Listed below are the density, density of states near the Fermi level and volume per atom of 6 crystals that contain silicon. None of the values is taken from experiment: each was calculated with revPBE+D3(BJ), with CP2K 2026.2 used for the runs.

\begin{tabular}{lrrrr}
\hline
crystal & structure & density (g/cm³) & DOS within 0.2 eV of the Fermi level (states/eV per atom) & volume per atom (Å³) \\
\hline
SiGe2C & P-4m2 & 4.755 & 0.04 & 16.18 \\
Si3Ge2PbC2 & P3m1 & 5.544 & 0.13 & 17.25 \\
SiPbAs2 & R3m & 5.852 & 0.16 & 27.32 \\
Si3Ge2SnC2 & P3m1 & 4.638 & 0.13 & 16.66 \\
CaSi2Ge2 & P-3m1 & 4.010 & 0.27 & 20.00 \\
Si4GeSnC4 & R3m & 4.570 & 0.12 & 12.78 \\
\hline
\end{tabular}

The density of states near the Fermi level ranges from 0.04 states/eV per atom for SiGe2C to 0.27 states/eV per atom for CaSi2Ge2. Crystals with a higher density of states near the Fermi level are generally found to have a larger volume per atom as well, although the trend is not followed in every case. Exceptions do occur. For CaSi2Ge2, a density of states near the Fermi level of 0.27 states/eV per atom is found together with a volume per atom of 20.00 Å³, and for SiPbAs2, a density of states near the Fermi level of 0.16 states/eV per atom together with a volume per atom of 27.32 Å³. Thus CaSi2Ge2 has the higher density of states near the Fermi level, but its volume per atom is smaller.